### Formation energy, density and mean nearest-neighbour distance of crystals of three elements

We ran AM05 calculations in SIESTA on 18 crystals of three elements, and the table shows the resulting formation energy, density and mean nearest-neighbour distance. Note on the columns: the mean atomic mass follows from the formula alone and does not depend on the calculations.

| crystal | structure | formation energy (eV/atom) | density (g/cm³) | mean atomic mass (u) | mean nearest-neighbour distance (Å) |
|---|---|---|---|---|---|
| AuSbSe2 | P3m1 | 0.192 | 6.7 | 119.17 | 2.6190 |
| GaIn10Sn | C2 | 0.018 | 7.2 | 111.39 | 3.2452 |
| NiCu2Sn | Cmcm | -0.059 | 9.5 | 76.12 | 2.5398 |
| ZnCd3Te4 | Cmmm | -0.177 | 7.3 | 114.13 | 2.8460 |
| Hg3Te2Se | P-3m1 | -0.227 | 10.3 | 155.99 | 2.9038 |
| ZnGeN2 | Pna2_1 | -0.347 | 6.0 | 41.51 | 1.9086 |
| Li2AgBi | F-43m | -0.352 | 7.1 | 82.68 | 2.9352 |
| LiCu4S4 | P-3m1 | -0.383 | 4.7 | 43.26 | 2.2656 |
| AlIn3Pt2 | Cmmm | -0.493 | 10.2 | 126.93 | 2.6545 |
| Cd5TeS4 | I-4m2 | -0.529 | 5.0 | 81.79 | 2.5825 |
| WMo3N4 | P6_3mc | -0.687 | 11.1 | 65.96 | 2.1370 |
| Na3Ag2Cl5 | C2/m | -1.308 | 3.5 | 46.20 | 2.7670 |
| LiTi2S4 | spinel | -1.465 | 3.0 | 32.99 | 2.3579 |
| SrTiN2 | P4/nmm | -1.658 | 4.7 | 40.88 | 2.0739 |
| CaZn3O4 | Pm-3m | -1.749 | 5.8 | 37.53 | 2.2050 |
| SrSnO3 | I4/mcm | -2.319 | 6.2 | 50.87 | 2.1774 |
| ZnAl2O4 | spinel | -2.612 | 4.5 | 26.19 | 1.9278 |
| ZrSi3O8 | P3m1 | -2.799 | 2.1 | 25.29 | 1.6503 |

Of all the crystals in the table, WMo3N4 has the highest density at 11.1 g/cm³, while ZrSi3O8 has the lowest at 2.1 g/cm³. There is a general tendency for the mean atomic mass to be higher in crystals whose density is higher, with some exceptions.

The tendency does not hold for WMo3N4 and AuSbSe2. Although the density of WMo3N4 is higher (11.1 g/cm³ against 6.7 g/cm³), its mean atomic mass is lower than that of AuSbSe2 (65.96 u against 119.17 u). Density is the mean atomic mass divided by the volume per atom, so the lower density of AuSbSe2 compared with WMo3N4, despite its heavier atoms, comes down to space: 29.363 Å³ per atom for AuSbSe2 against 9.878 Å³ for WMo3N4. Splitting the table helps here: the 3 crystals that contain sulfur reach a mean density of 4.2 g/cm³, and the remaining ones 6.8 g/cm³.